## Comparing maximum atomic spin moment and change in volume per atom among point defects in crystals that contain indium

The table summarizes PBEsol results from VASP 6.6.1 for the maximum atomic spin moment and change in volume per atom of 11 point defects in crystals that contain indium.

| crystal | crystal structure | defect | max. spin moment of an atom (μB) | change in volume (%) |
|---|---|---|---|---|
| InN | rock salt | 12.5% V | 1.8 | −3.046 |
| AlIn2Sb3 | Cm | 25% Ti | 0.8 | −2.137 |
| Hf3InN4 | Pm-3m | Mn-doped, cell of 32 atoms | 3.5 | −1.903 |
| In2O3 | R-3c | Be-doped, cell of 30 atoms | 0.2 | −1.875 |
| AlInAs2 | Cm | Ti-doped, cell of 24 atoms | 0.7 | −1.133 |
| InAgS2 | I-42d | Pt-doped, cell of 32 atoms | 0.5 | −0.794 |
| InP | zinc blende | Hf-doped, cell of 32 atoms | 0.3 | −0.063 |
| Al3Ga2InN6 | Cm | C-doped, cell of 36 atoms | 0.3 | 0.623 |
| Al3InN4 | Pm | 6.25% C | 0.3 | 0.739 |
| InCuO2 | R-3m | Hg-doped, cell of 28 atoms | 0.1 | 1.605 |
| InAlN2 | R3m | Pb-doped, cell of 28 atoms | 0.1 | 4.019 |

The maximum atomic spin moment and the change in volume per atom tend to run counter to each other, with a larger maximum atomic spin moment generally accompanied by a smaller change in volume per atom. Pt-doped InAgS2 does not fit this tendency: its maximum atomic spin moment is larger than that of Be-doped In2O3 (0.5 μB against 0.2 μB), yet its change in volume per atom is larger (−0.794 % against −1.875 %).